**Minimum direct gap and mean nearest-neighbour distance, computed for crystals of space group Ima2**

For 12 crystals of space group Ima2, this entry gives minimum direct gap and mean nearest-neighbour distance as obtained from PBEsol calculations in VASP 6.6.1.

| crystal | minimum direct gap (eV) | mean nearest-neighbour distance (Å) |
|---|---|---|
| SiGeO4 | 4.112 | 1.651 |
| GaBSO2 | 2.217 | 1.668 |
| ZrSiO4 | 4.530 | 1.728 |
| CsHClF | 5.195 | 1.750 |
| CS2 | 1.815 | 1.833 |
| ZrZnN2 | 1.064 | 1.963 |
| MgZn2HgO4 | 0.167 | 1.987 |
| TiSnN2 | 1.112 | 1.996 |
| MgZrN2 | 0.353 | 2.026 |
| Ca2In2O5 | 1.004 | 2.124 |
| Sr2In2O5 | 0.982 | 2.163 |
| Ba2In2O5 | 0.962 | 2.210 |

Of the crystals listed, Ba2In2O5 has the largest mean nearest-neighbour distance, 2.210 Å, and SiGeO4 the smallest, 1.651 Å. In most cases, a crystal whose minimum direct gap is larger has a smaller mean nearest-neighbour distance. Compared with MgZn2HgO4, Ca2In2O5 has a larger minimum direct gap, 1.004 eV against 0.167 eV. Even so, its mean nearest-neighbour distance of 2.124 Å is larger than that of MgZn2HgO4, 1.987 Å. Replacing one element by the next in its group raises the mean nearest-neighbour distance at each step: Ca2In2O5 2.124 Å, Sr2In2O5 2.163 Å, Ba2In2O5 2.210 Å.